For 7 crystals of space group I4/m, the table gives the band gaps. These are calculated values, obtained with PBEsol in FLEUR. We did not relax the structures with the same method: that step had already been done with PBE. The mean atomic mass is not a result of the calculations. It follows directly from the formula of each crystal.

```
crystal    band gap (eV)  mean atomic mass (u)
Sr2MgWO6            2.95                 47.94
Sr2TiSnO6           2.85                 43.78
Sr2HfTiO6           2.63                 49.76
Sr2TiPbO6           1.53                 52.63
YIn4N5              0.36                 61.82
ZnCu4               0.00                 63.91
Ti5Te4              0.00                 83.30
```

If we take the 4 crystals that contain oxygen, their band gap averages 2.49 eV. For the rest of the table the average is 0.12 eV. On the whole, the mean atomic mass is lower where the band gap is larger, although this is a tendency and not a strict rule. Sr2MgWO6 and Sr2TiSnO6 go against this. Although Sr2MgWO6 has the larger band gap of the two (2.95 eV and 2.85 eV), its mean atomic mass of 47.94 u is higher than the 43.78 u of Sr2TiSnO6.